Below are calculated values of the volume per atom and band gap for 7 crystals of space group C2/m, obtained with LAK in VASP 6.6.1.

```
crystal   volume per atom (Å³)  band gap (eV)
Mg6Te5Se                26.035            1.0
ZnGe2O3                 14.131            2.4
NbAs2                   18.823            0.0
ZnSn2O3                 17.101            1.6
ZnPb2O3                 20.712            2.0
YAl5N6                   9.509            2.5
Mg2As2O7                11.956            4.3
```

On the whole, crystals with a larger band gap tend to have a smaller volume per atom, although the trend is not without exceptions. A counterexample is Mg6Te5Se, whose band gap (1.0 eV) is larger than that of NbAs2 (0.0 eV) but whose volume per atom (26.035 Å³) is larger than the value for NbAs2 (18.823 Å³). Going down the group in the series ZnGe2O3 14.131 Å³, ZnSn2O3 17.101 Å³, ZnPb2O3 20.712 Å³, the volume per atom rises at every step. Across the table, the volume per atom ranges from 9.509 Å³ for YAl5N6 to 26.035 Å³ for Mg6Te5Se.